These are calculated values, not measured ones: mean nearest-neighbour distance and maximum zone-centre phonon frequency without LO shift for 14 crystals of space group Amm2, computed with GFN1-xTB using tblite 0.8.0.

```
crystal     mean nearest-neighbour distance (Å)  max. phonon at Γ, no LO shift (cm⁻¹)
RhRu11                                   2.6755                                 214.8
AlGa3SbAs3                               2.4975                                 291.9
Ga3InP4                                  2.4435                                 337.5
In8As5P3                                 2.5972                                 338.1
Al4AsP3                                  2.3924                                 384.5
SiGe                                     2.4493                                 406.8
Ge15C                                    2.3913                                 427.6
Ti3MoCN3                                 2.0566                                 552.4
Ge5C3                                    2.0292                                 628.9
InB5P6                                   1.9250                                1023.6
GaB5P2N4                                 1.5841                                1312.3
AlB5P3N3                                 1.6234                                1451.6
B7SbN8                                   1.4844                                1539.5
B5SbN6                                   1.4982                                1543.9
```

There is a tendency for the maximum zone-centre phonon frequency without LO shift to be lower where the mean nearest-neighbour distance is larger. In8As5P3 has a larger mean nearest-neighbour distance than AlGa3SbAs3 (2.5972 Å vs. 2.4975 Å), yet the maximum zone-centre phonon frequency without LO shift of In8As5P3 is higher: 338.1 cm⁻¹ vs. 291.9 cm⁻¹.